# Computed mean nearest-neighbour distance and formation energy for a set of crystals that contain niobium

Here you find 10 crystals that contain niobium with their mean nearest-neighbour distance and formation energy, each calculated with r2SCAN in VASP.

```
crystal              mean nearest-neighbour distance (Å)  formation energy (eV/atom)
HfNb2 (cubic Laves)                                2.914                        0.05
Nb2AlCu (Pmmm)                                     2.743                       -0.16
Ta2NbP3 (P3m1)                                     2.406                       -0.19
YNb5VSn6 (Cmm2)                                    2.897                       -0.34
Nb2RuN3 (P-3m1)                                    2.168                       -0.62
Ta5NbC3 (Cm)                                       2.191                       -0.71
TaNb2VN4 (P-6m2)                                   2.178                       -1.33
Hf2Nb3N5 (R-3m)                                    2.215                       -1.51
Ti2NbN3 (Pmmm)                                     2.137                       -1.70
Nb2WO6 (P4_2/mnm)                                  2.004                       -2.53
```

The formation energy is highest for HfNb2, at 0.05 eV/atom, and lowest for Nb2WO6, at -2.53 eV/atom. In general, a higher formation energy goes with a larger mean nearest-neighbour distance in this table. Nb2RuN3 and Hf2Nb3N5 go against the tendency. The formation energy of Nb2RuN3 is higher (-0.62 eV/atom, compared with -1.51 eV/atom), and still its mean nearest-neighbour distance is smaller: 2.168 Å compared with 2.215 Å.